### Calculated net spin moment per atom, density of states near the Fermi level and degree of spin polarisation near the Fermi level across crystals of space group Amm2

The values of net spin moment per atom, density of states near the Fermi level and degree of spin polarisation near the Fermi level in the table come from PBE+D3(BJ) calculations in VASP on 6 crystals of space group Amm2.

| crystal | net moment per atom (μB) | DOS within 0.2 eV of the Fermi level (states/eV per atom) | degree of spin polarisation (%) |
|---|---|---|---|
| Fe4Te3Se | 0.964 | 0.660 | 23 |
| Fe4Te3S | 0.907 | 0.708 | 12 |
| Mn4TeSe3 | 0.703 | 0.560 | 43 |
| LaNdTe6 | 0.382 | 0.381 | 33 |
| VInAs2Cl2 | 0.118 | 0.516 | 18 |
| CdNiO4 | 0.047 | 0.511 | 17 |

The density of states near the Fermi level reaches its maximum for Fe4Te3S (0.708 states/eV per atom) and its minimum for LaNdTe6 (0.381 states/eV per atom). A larger net spin moment per atom tends to go with a higher density of states near the Fermi level in this set. One exception involves Fe4Te3Se and Fe4Te3S. The net spin moment per atom of Fe4Te3Se is larger (0.964 μB against 0.907 μB), but its density of states near the Fermi level is lower (0.660 states/eV per atom against 0.708 states/eV per atom).